For 11 point defects in crystals that contain platinum, the defect formation energy and outward shift of the neighbours were computed at the PBEsol level with the unnamed code. The values are given in the table.

| crystal | crystal structure | defect | defect formation energy (eV) | mean outward shift of neighbours (Å) |
|---|---|---|---|---|
| PdPtGe | Pm | Pt-on-Pd antisite (site 1 of 3), cell of 27 atoms | 0.4 | -0.011 |
| MnPt8 | I4/mmm | Mn-on-Pt antisite (next to 1 Mn and 11 Pt), cell of 27 atoms | 0.6 | -0.028 |
| PdPtGe2 | Pmn2_1 | Pd vacancy, cell of 31 atoms | 1.4 | -0.080 |
| CoNiPtSi3 | R3m | Pt vacancy, cell of 23 atoms | 1.9 | -0.025 |
| Cs2PtI6 | Fm-3m | Cs vacancy, cell of 35 atoms | 4.1 | 0.011 |
| TiPtGe | half-Heusler | Ti-on-Pt antisite, cell of 48 atoms | 4.5 | 0.008 |
| NiPtSi2 | Pmc2_1 | Pt-on-Ni antisite, cell of 32 atoms | -0.2 | 0.069 |
| Ni3Pd2PtSi3 | Amm2 | Pt-on-Si antisite (next to 6 Ni, 2 Pd and 1 Pt), cell of 36 atoms | 4.1 | 0.133 |
| PdPt | P4/mmm | Pt-on-Pd antisite, cell of 32 atoms | -0.1 | 0.002 |
| Al4CuPt3 | R3 | Cu vacancy, cell of 31 atoms | 0.3 | -0.062 |
| Pt4Os | R-3m | Os vacancy, cell of 34 atoms | 1.4 | -0.014 |

The extremes of the outward shift of the neighbours were 0.133 Å for the Pt-on-Si antisite in Ni3Pd2PtSi3 and -0.080 Å for the Pd vacancy in PdPtGe2. The values gave no indication of a clear link between the defect formation energy and the outward shift of the neighbours. For the 3 crystals that contain silicon, the mean outward shift of the neighbours came to 0.059 Å. For the remaining crystals it came to -0.022 Å.